Calculations with AM05 in VASP give the maximum zone-centre phonon frequency without LO shift and elastic constant C44 of the 8 crystals of space group P4/mmm shown in the table.

| crystal | max. phonon at Γ, no LO shift (cm⁻¹) | C44 (GPa) |
|---|---|---|
| Mg2ZrTiO6 | 891.2 | 54.76 |
| SrMgS2 | 300.3 | 30.80 |
| SrMgO2 | 476.0 | 72.47 |
| ScH2F | 1436.1 | 13.63 |
| In2Pd | 174.9 | 16.02 |
| Sr2TiPbO6 | 784.9 | 65.83 |
| SrMgTe2 | 164.2 | 16.31 |
| In2Ir | 202.6 | 34.97 |

Plotting the elastic constant C44 against the maximum zone-centre phonon frequency without LO shift for these entries gives no recognizable trend.